**Crystals of four elements: volume per atom and density**

We calculated volume per atom and density for 14 crystals of four elements with PBEsol, running SIESTA. The values follow.

\begin{tabular}{lrrr}
\hline
crystal & structure & volume per atom (Å³) & density (g/cm³) \\
\hline
Ga2InBi2P & P3m1 & 30.1 & 6.465 \\
RbLaAl2Ge2 & Pmm2 & 25.6 & 4.572 \\
In6CoCu2Au3 & P2/m & 20.2 & 10.044 \\
NiPdTeS & P3m1 & 17.2 & 7.838 \\
YCuSO & R3m & 15.8 & 5.264 \\
TaW3Si3Ge & Pmm2 & 15.0 & 12.271 \\
InBAsN & P3m1 & 15.0 & 5.921 \\
HfNbPb2O6 & P4/mmm & 13.6 & 9.563 \\
NaLaZr2O6 & Imm2 & 13.4 & 5.453 \\
ScZnInO4 & R3m & 12.7 & 5.413 \\
Mg2GaIn3O8 & R-3m & 12.5 & 5.601 \\
KScHf2O6 & I-42m & 12.5 & 7.146 \\
HfTa2NbC4 & C2/m & 11.3 & 12.557 \\
SrAl2PbO6 & R32 & 10.8 & 6.869 \\
\hline
\end{tabular}

Of all entries, HfTa2NbC4 has the highest density (12.557 g/cm³) and RbLaAl2Ge2 the lowest (4.572 g/cm³). Across these crystals, volume per atom and density appear unrelated. For reference: density equals mean atomic mass divided by volume per atom, times 1.6605 to go from u/Å³ to g/cm³. HfNbPb2O6 and NaLaZr2O6 have nearly the same volume per atom, 13.6 Å³ and 13.4 Å³, but clearly different densities, 9.563 g/cm³ and 5.453 g/cm³. The density averages 9.755 g/cm³ among the 3 crystals that contain hafnium and 6.883 g/cm³ among the rest. These calculations do not show whether all of these crystals can be made, and some exist only on paper.